## Crystals that contain selenium: calculated basal-plane phonon-limited hole mobility at 300 K, elastic constant C44, elastic constant C33 and elastic constant C13

The table lists 6 crystals that contain selenium with their basal-plane phonon-limited hole mobility at 300 K, elastic constant C44, elastic constant C33 and elastic constant C13, calculated with r2SCAN in VASP. The mobility also draws on other calculations: HSE06 bands from VASP, and GGA electron–phonon couplings from Quantum ESPRESSO.

```
crystal          basal-plane phonon-limited hole mobility at 300 K (cm²/(V s))  C44 (GPa)  C33 (GPa)  C13 (GPa)
CdSe (wurtzite)                                                             40       12.8       82.4      37.70
Pb2SeS (R-3m)                                                              614       47.7       82.8      43.50
MgCdSe2 (R3m)                                                               50       14.3       83.4      34.91
AlCdSbSe (R3m)                                                             374       20.4      100.8      31.95
AlCdAsSe (R3m)                                                             180       24.2      126.2      38.89
ZrSeO (P4/nmm)                                                             210       93.6      183.5     103.89
```

Of all entries, Pb2SeS has the highest basal-plane phonon-limited hole mobility at 300 K (614 cm²/(V s)) and CdSe has the lowest (40 cm²/(V s)). The basal-plane phonon-limited hole mobility at 300 K and the elastic constant C44 tend to rise together: a higher basal-plane phonon-limited hole mobility at 300 K usually means a higher elastic constant C44. For Pb2SeS and ZrSeO, the basal-plane phonon-limited hole mobility at 300 K is 614 cm²/(V s) and 210 cm²/(V s), and the elastic constant C44 is 47.7 GPa and 93.6 GPa. Here the crystal with the higher basal-plane phonon-limited hole mobility at 300 K has the lower elastic constant C44, against the tendency.